## Table of formation energy and net spin moment per atom for crystals that contain aluminium

For 11 crystals that contain aluminium, I computed the formation energy and net spin moment per atom with VASP at the PBE level, and the results are collected in the following table. I obtained the mean atomic mass from the formula, not from the calculations.

```
crystal              formation energy (eV/atom)  mean atomic mass (u)  net moment per atom (μB)
Al3Co20C6 (Fm-3m)                         -0.03                 45.92                       0.5
Zn2Cr3AlS8 (R-3m)                         -0.83                 40.73                       0.6
Ti3AlO6 (R3)                              -2.87                 26.66                       0.1
SrAl4Co (Cmcm)                            -0.28                 42.41                       0.0
AlCo4Ge (P-6m2)                           -0.13                 55.89                       0.5
Y2TiAlO6 (Fm-3m)                          -3.06                 34.87                       0.1
SrMn2Al9 (P6/mmm)                         -0.21                 36.69                       0.2
Y3Ti2AlO9 (P-3m1)                         -3.03                 35.56                       0.1
Zn2CrAl3S8 (R-3m)                         -0.96                 37.16                       0.2
Mg13Al4Ni12 (I-43m)                       -0.11                 38.90                       0.0
VMn2AlO6 (R3)                             -2.12                 28.38                       1.0
```

Crystals with a higher formation energy mostly have a higher mean atomic mass as well. Ti3AlO6 does not fit this tendency: its formation energy is higher than that of Y2TiAlO6 (-2.87 eV/atom against -3.06 eV/atom), yet its mean atomic mass is lower (26.66 u against 34.87 u). Another case I found runs against the trend as well. For SrMn2Al9 the formation energy is -0.21 eV/atom and for Zn2Cr3AlS8 it is -0.83 eV/atom, so SrMn2Al9 has the higher formation energy. Even so, the mean atomic mass of SrMn2Al9, 36.69 u, is lower than that of Zn2Cr3AlS8, 40.73 u.

Not all of these crystals are necessarily possible to make, and calculations of this kind do not settle the question. Some exist only on paper.